Listed are 9 films with (11-20) faces and their surface energy, band gap and electron affinity. The calculations used PBEsol and were carried out in GPAW.

```
crystal,crystal structure,film,surface energy (J/m²),band gap (eV),electron affinity (eV)
NaAuSe(11-20),P6_3/mmc,8.8 Å,0.18,1.982,3.22
CaCdAsBr(11-20),P-6m2,7.2 Å,0.14,1.630,2.83
CdPbTeSe(11-20),R3m,6.4 Å,0.30,1.577,3.38
In3SbAsP(11-20),P3m1,4.3 Å,0.42,1.426,3.67
AlIn2SbAs2(11-20),P3m1,8.6 Å,0.47,0.875,4.02
KMgAs(11-20),P6_3mc,8.9 Å,0.34,0.651,2.04
SnPbTe2(11-20),R-3m,9.0 Å,0.32,0.596,3.99
VGaC2(11-20),R3m,6.6 Å,1.98,0.479,3.91
ZnSnN2(11-20),P3m1,5.1 Å,1.38,0.286,5.13
```

Where the electron affinity is larger, the surface energy is mostly higher too. Compare NaAuSe(11-20) with KMgAs(11-20). With 3.22 eV against 2.04 eV, NaAuSe(11-20) has the larger electron affinity. Its surface energy, however, is lower, at 0.18 J/m² against 0.34 J/m². ZnSnN2(11-20) has the largest electron affinity in the table, 5.13 eV. The smallest electron affinity belongs to KMgAs(11-20), at 2.04 eV. The 4 crystals that contain arsenic have a mean electron affinity of 3.14 eV. For the others, the mean is 3.93 eV.